### Work function and density of states near the Fermi level of films that contain nickel, calculated values

Here are the calculated work function and density of states near the Fermi level for 8 films that contain nickel, obtained with rev-vdW-DF2 in CP2K. These values rest on structures relaxed with PBEsol.

| crystal | crystal structure | film | work function (eV) | DOS within 0.2 eV of the Fermi level (states/eV per atom) |
|---|---|---|---|---|
| Sc5NiAg4(110) | – | 9 Å, Ag at the surface | 3.67 | 0.99 |
| YNi2B2C(100) | I4/mmm | 5.3 Å | 4.33 | 0.52 |
| CoNiRuGe6(110) | Imm2 | 9.8 Å | 4.53 | 0.61 |
| Al3Ni(010) | C2/m | 5.6 Å | 4.59 | 0.58 |
| CoNiSi4(11-20) | R-3m | 3.8 Å | 4.74 | 0.50 |
| NiPdSi4(11-20) | R-3m | 7.9 Å | 4.75 | 0.28 |
| NiSi2(111) | fluorite | 15.6 Å | 4.83 | 0.32 |
| Al3Ni2Pt(100) | Cmmm | 6.2 Å | 5.03 | 0.46 |

Sc5NiAg4(110) has the highest density of states near the Fermi level in the table (0.99 states/eV per atom). The lowest density of states near the Fermi level belongs to NiPdSi4(11-20) (0.28 states/eV per atom). Crystals with a higher density of states near the Fermi level mostly have a smaller work function, though not without exceptions. Al3Ni2Pt(100) and NiPdSi4(11-20) go against this. The density of states near the Fermi level of Al3Ni2Pt(100) is higher (0.46 states/eV per atom against 0.28 states/eV per atom), but its work function is larger (5.03 eV against 4.75 eV).